The following table summarises formation energy, volume per atom and band gap for 9 crystals of space group Cmc2_1. The values were computed in GPAW at the r2SCAN level. Unlike the other values, the mean atomic mass was not calculated but taken from the formula.

\begin{tabular}{lrrrr}
\hline
crystal & mean atomic mass (u) & formation energy (eV/atom) & volume per atom (Å³) & band gap (eV) \\
\hline
Cs2Se3 & 101 & -1.00 & 38.938 & 1.0 \\
Na2Se3 & 57 & -0.78 & 24.685 & 0.8 \\
Cs2S3 & 72 & -1.02 & 35.001 & 1.7 \\
Si2N2O & 20 & -1.76 & 11.952 & 5.7 \\
LaY2AlO6 & 44 & -3.70 & 13.837 & 5.0 \\
Pt4Si3Ge & 117 & -0.62 & 15.497 & 0.0 \\
ScTaO4 & 48 & -3.33 & 12.637 & 4.1 \\
MoP2 & 53 & -0.56 & 14.802 & 0.0 \\
TaInO4 & 60 & -2.48 & 12.900 & 3.0 \\
\hline
\end{tabular}

The volume per atom is largest for Cs2Se3, with 38.938 Å³, and smallest for Si2N2O, with 11.952 Å³. Crystals with a higher mean atomic mass tend to have a larger volume per atom as well, though not without exceptions. An exception is seen for Pt4Si3Ge and Cs2S3: Pt4Si3Ge has the higher mean atomic mass of the two (117 u against 72 u), yet its volume per atom is smaller (15.497 Å³ against 35.001 Å³). Another exception is given by TaInO4 and MoP2. Although TaInO4 has a higher mean atomic mass than MoP2, 60 u versus 53 u, a volume per atom of 12.900 Å³ is computed for it, which is smaller than the 14.802 Å³ of MoP2. The 4 crystals that contain oxygen have a mean volume per atom of 12.832 Å³, the others one of 25.785 Å³.